This table gives 6 crystals of space group P4/mmm that contain fluorine with their maximum zone-centre phonon frequency without LO shift, effective hole mass, effective electron mass and band gap, calculated in GPAW 26.7.0 with PBEsol.

| crystal | max. phonon at Γ, no LO shift (cm⁻¹) | hole mass (mₑ) | electron mass (mₑ) | band gap (eV) |
|---|---|---|---|---|
| ScH2F | 1492.61 | 0.635 | 0.940 | 2.02 |
| LaH2F | 1181.22 | 0.645 | 0.913 | 1.95 |
| K4HF3 | 716.21 | 1.491 | 0.635 | 3.59 |
| CsTlF2 | 191.12 | 0.698 | 0.427 | 2.87 |
| Tl2BrF | 94.23 | 0.297 | 0.401 | 1.16 |
| CsGeI2F | 131.76 | 0.070 | 0.105 | 0.51 |

ScH2F has the highest maximum zone-centre phonon frequency without LO shift at 1492.61 cm⁻¹. Tl2BrF has the lowest maximum zone-centre phonon frequency without LO shift at 94.23 cm⁻¹. On the whole, effective electron mass follows maximum zone-centre phonon frequency without LO shift: the higher the maximum zone-centre phonon frequency without LO shift, the larger the effective electron mass, with exceptions. Compare CsGeI2F and Tl2BrF. CsGeI2F has a higher maximum zone-centre phonon frequency without LO shift (131.76 cm⁻¹ vs 94.23 cm⁻¹), but its effective electron mass is smaller: 0.105 mₑ vs 0.401 mₑ. Crystals that contain hydrogen (3 of them) average 1130.01 cm⁻¹ in maximum zone-centre phonon frequency without LO shift. The others average 139.04 cm⁻¹.